**Crystals that contain nickel compared by Drude plasma energy and maximum zone-centre phonon frequency without LO shift**

The table lists Drude plasma energy and maximum zone-centre phonon frequency without LO shift for 19 crystals that contain nickel. All values were calculated with r2SCAN in the unnamed plane-wave code.

```
crystal             Drude plasma energy (eV)  max. phonon at Γ, no LO shift (cm⁻¹)
Ni3Si (Cu3Au type)                      1.98                                   338
Hf2Ni (I4/mcm)                          1.99                                   212
Mg2Ni3N (R-3m)                          4.34                                   432
NiS (NiAs type)                         4.47                                   295
HfNiRuSi2 (I-4m2)                       4.71                                   543
In3Ni2 (P-3m1)                          5.16                                   208
NiRuSi4 (P4/mmm)                        5.25                                   395
NiSi2 (fluorite)                        5.39                                   334
NiCuRu2 (P3m1)                          5.58                                   280
CoNiSi4 (P4/mmm)                        5.81                                   438
NiH (rock salt)                         5.84                                   543
NiCu2Ag (P4/mmm)                        5.96                                   240
NiCu2Pt (I4/mmm)                        6.01                                   248
NiCu2 (I4/mmm)                          6.44                                   257
BeNi (CsCl type)                        6.53                                   504
Al2NiCu (P4/mmm)                        6.65                                   361
AlNi (CsCl type)                        7.30                                   309
GaNi (CsCl type)                        7.40                                   214
NiRu (P4/mmm)                           7.62                                   236
```

NiRu has the highest Drude plasma energy in the table, 7.62 eV. Ni3Si has the lowest Drude plasma energy, 1.98 eV. No clear link between Drude plasma energy and maximum zone-centre phonon frequency without LO shift appears here.